Results for crystals that contain lead: volume per atom, effective electron mass, minimum direct gap and effective hole mass

I have now computed volume per atom, effective electron mass, minimum direct gap and effective hole mass for 8 crystals that contain lead with PBE, running VASP, and the results are collected in the following table.

| crystal | structure | volume per atom (Å³) | electron mass (mₑ) | minimum direct gap (eV) | hole mass (mₑ) |
|---|---|---|---|---|---|
| ZrAl2PbO6 | Imm2 | 10.9 | 1.1 | 3.189 | 1.27 |
| Zn5PbS6 | P3m1 | 22.2 | 1.0 | 1.312 | 0.56 |
| Zn5Pb2SeS6 | R3m | 24.2 | 1.0 | 1.095 | 0.55 |
| TiPbS3 | Amm2 | 23.7 | 0.7 | 1.071 | 0.73 |
| Zn3PbTe4 | P3m1 | 33.4 | 0.5 | 1.128 | 0.36 |
| Zr2HfPb3O9 | Amm2 | 14.9 | 0.4 | 2.903 | 0.62 |
| Ba4Sn5PbO15 | P4/mmm | 14.6 | 0.2 | 1.043 | 1.66 |
| PbSe | rock salt | 30.1 | 0.1 | 0.438 | 0.13 |

Among these results, ZrAl2PbO6 has the smallest volume per atom (10.9 Å³) and Zn3PbTe4 the largest volume per atom (33.4 Å³). On the whole, a smaller volume per atom is mostly found in the crystals whose effective hole mass is larger. The trend does not hold for TiPbS3 and Zn5PbS6. Although the effective hole mass of TiPbS3 is larger (0.73 mₑ compared with 0.56 mₑ), its volume per atom of 23.7 Å³ is larger than the 22.2 Å³ of Zn5PbS6. I split the table: the mean volume per atom is 13.5 Å³ for the 3 crystals that contain oxygen and 26.7 Å³ for the remaining ones.